**Density, formation energy and volume per atom for crystals of space group P4/mmm**

Below are the density, formation energy and volume per atom of 15 crystals of space group P4/mmm. These were computed, not measured. We used PET-OMat-S as run in UPET 0.3.1. Unlike the other columns, the mean atomic mass was not computed. It was derived from the formula.

| crystal | density (g/cm³) | formation energy (eV/atom) | volume per atom (Å³) | mean atomic mass (u) |
|---|---|---|---|---|
| CuIr2 | 16.044 | 0.823 | 15.46 | 149.3 |
| LuGa2Pt | 11.685 | -0.697 | 18.10 | 127.4 |
| V2FeAu | 10.509 | 0.017 | 14.01 | 88.7 |
| Al2CoIr | 9.986 | -0.783 | 12.68 | 76.3 |
| Ni2CuSn | 9.260 | -0.075 | 13.43 | 74.9 |
| Hg2TeS | 9.027 | 0.076 | 25.79 | 140.2 |
| Nb4Co4NiRu | 8.989 | -0.051 | 14.17 | 76.7 |
| TiTaAl2Co4 | 8.498 | -0.460 | 12.67 | 64.8 |
| NbAl2Ni9 | 8.046 | -0.403 | 11.61 | 56.3 |
| Pb2SeS | 7.625 | -0.547 | 28.61 | 131.4 |
| Ti2CuRu | 7.414 | -0.400 | 14.58 | 65.1 |
| CsNaAu2 | 7.337 | -0.265 | 31.11 | 137.5 |
| NiIrSi4 | 6.961 | -0.436 | 14.44 | 60.5 |
| Zn3SnSe4 | 6.066 | -0.369 | 21.58 | 78.8 |
| Nb2VMoSi8 | 5.496 | -0.429 | 14.03 | 46.4 |

Mean atomic mass and volume per atom tended to rise together. A higher mean atomic mass usually came with a larger volume per atom. Compare V2FeAu with Ti2CuRu. The mean atomic mass of V2FeAu was 88.7 u, that of Ti2CuRu was 65.1 u. The volume per atom came to 14.01 Å³ and 14.58 Å³. So the volume per atom of V2FeAu was smaller, against the tendency. Likewise, Al2CoIr did not follow the pattern when set against NiIrSi4. Its mean atomic mass was higher: 76.3 u compared with 60.5 u. Its volume per atom was nevertheless smaller: 12.68 Å³ compared with 14.44 Å³. Among the crystals that contain aluminium, 3 in all, the volume per atom averaged 12.32 Å³. The remaining crystals averaged 18.78 Å³.